# Calculated distance to the site's neighbours and density of states near the Fermi level of oxygen-doped crystals

Calculations with LDA in VASP 6.6.1 supply the distance to the site's neighbours and density of states near the Fermi level of 11 oxygen-doped crystals, and these values make up the table below.

\begin{tabular}{lrrrr}
\hline
crystal & crystal structure & defect & mean distance to neighbours (Å) & DOS within 0.4 eV of the Fermi level (states/eV per atom) \\
\hline
HfNbCN & R3m & O-doped, cell of 28 atoms & 2.3145 & 0.3 \\
Ag2F & CdI2 type & O-doped, cell of 27 atoms & 2.3133 & 0.1 \\
TaNb2CN2 & C2 & O-doped, +2.4\% biaxial strain in the (100) plane, cell of 24 atoms & 2.2663 & 0.3 \\
ZrTiN2 & R-3m & O-doped, cell of 32 atoms & 2.2500 & 0.4 \\
Hf2InC & P6\_3/mmc & O-doped, cell of 32 atoms & 2.2499 & 0.3 \\
WMoC2 & P-3m1 & O-doped, cell of 36 atoms & 2.2323 & 0.3 \\
Ti2CN & R-3m & O-doped, cell of 28 atoms & 2.1694 & 0.3 \\
TaNbVN3 & P3m1 & O-doped, cell of 24 atoms & 2.1621 & 0.2 \\
HfWN & P31m & O-doped, cell of 27 atoms & 2.1500 & 0.3 \\
Nb3B2 & P4/mbm & O-doped, cell of 30 atoms & 2.1305 & 0.3 \\
KWN2F & P4/mmm & O-doped, cell of 30 atoms & 1.8838 & 0.3 \\
\hline
\end{tabular}

For these crystals, knowing the density of states near the Fermi level tells us little about the distance to the site's neighbours. Grouping the table, we obtain a mean distance to the site's neighbours of 2.0887 Å for the 3 crystals that contain tungsten and of 2.2320 Å for all others.